## Comparing minimum optical phonon frequency, density, maximum zone-centre phonon frequency without LO shift and volume per atom across crystals of space group Cmmm

To get a feel for how such data can be read, we start from a table of 11 crystals of space group Cmmm. Their minimum optical phonon frequency, density, maximum zone-centre phonon frequency without LO shift and volume per atom were calculated with SevenNet-l3i5 in SevenNet.

```
crystal	min. optical phonon at Γ (cm⁻¹)	density (g/cm³)	max. phonon at Γ, no LO shift (cm⁻¹)	volume per atom (Å³)
TiMnO4	131.64	4.475	755.17	10.3
Mn3Zn4Ni	77.86	7.621	282.91	13.2
NbBiN2Cl2	-253.77	5.779	741.25	19.2
HfTi2VO8	-86.78	5.658	766.79	11.1
ZrTa2NbN4	-144.96	11.198	521.12	11.2
MnWMoB2	109.24	11.138	567.64	10.6
LiGaO2	74.28	3.882	626.63	11.6
HfTiTa2O8	76.38	8.295	683.26	11.9
NbPO4	77.57	5.220	757.56	10.0
YNbO4	-208.26	4.934	761.89	13.8
ScNbO4	-140.93	4.537	768.74	12.3
```

If we sort the table by volume per atom, NbBiN2Cl2 comes out on top with 19.2 Å³, and NbPO4 sits at the bottom with 10.0 Å³. As a rule of thumb for this table, a higher minimum optical phonon frequency mostly comes with a smaller volume per atom, even if not every pair of crystals follows it. The comparison of Mn3Zn4Ni with HfTi2VO8 goes against the trend. Although Mn3Zn4Ni has the higher minimum optical phonon frequency of the two, 77.86 cm⁻¹ rather than -86.78 cm⁻¹, its volume per atom is larger: 13.2 Å³ against 11.1 Å³.

Here is a point that often confuses beginners. When a table of phonon frequencies shows a negative number, it is reporting an imaginary frequency, and an imaginary frequency means that the structure is not stable in the form shown.